Lattice parameter a, maximum atomic spin moment, formation energy and Drude plasma energy of crystals of space group P-6m2 that contain palladium

The table below lists the lattice parameter a, maximum atomic spin moment, formation energy and Drude plasma energy of 7 crystals of space group P-6m2 that contain palladium, calculated with PBE in VASP.

```json
[
  {"crystal": "Fe3Pd", "a (Å)": 2.641, "max. spin moment of an atom (μB)": 2.7, "formation energy (eV/atom)": 0.139, "Drude plasma energy (eV)": 5.43},
  {"crystal": "Mn2CoPd", "a (Å)": 2.794, "max. spin moment of an atom (μB)": 3.5, "formation energy (eV/atom)": 0.131, "Drude plasma energy (eV)": 4.84},
  {"crystal": "Fe2CoPd", "a (Å)": 2.646, "max. spin moment of an atom (μB)": 2.7, "formation energy (eV/atom)": 0.101, "Drude plasma energy (eV)": 5.44},
  {"crystal": "Ni3Pd", "a (Å)": 2.611, "max. spin moment of an atom (μB)": 0.7, "formation energy (eV/atom)": 0.095, "Drude plasma energy (eV)": 5.85},
  {"crystal": "Co2NiPd", "a (Å)": 2.601, "max. spin moment of an atom (μB)": 1.8, "formation energy (eV/atom)": 0.092, "Drude plasma energy (eV)": 6.01},
  {"crystal": "Co3Pd", "a (Å)": 2.607, "max. spin moment of an atom (μB)": 1.8, "formation energy (eV/atom)": 0.077, "Drude plasma energy (eV)": 5.82},
  {"crystal": "CoNi2Pd", "a (Å)": 2.605, "max. spin moment of an atom (μB)": 1.8, "formation energy (eV/atom)": 0.059, "Drude plasma energy (eV)": 5.93}
]
```

In general, the larger the lattice parameter a, the lower the Drude plasma energy, although the trend is not strict. Compare Fe2CoPd and Fe3Pd: the lattice parameter a is 2.646 Å for Fe2CoPd and 2.641 Å for Fe3Pd, so Fe2CoPd has the larger lattice parameter a. Its Drude plasma energy, however, is higher: 5.44 eV against 5.43 eV. Reading down the Drude plasma energy column, the highest value is that of Co2NiPd, 6.01 eV, and the lowest value is that of Mn2CoPd, 4.84 eV.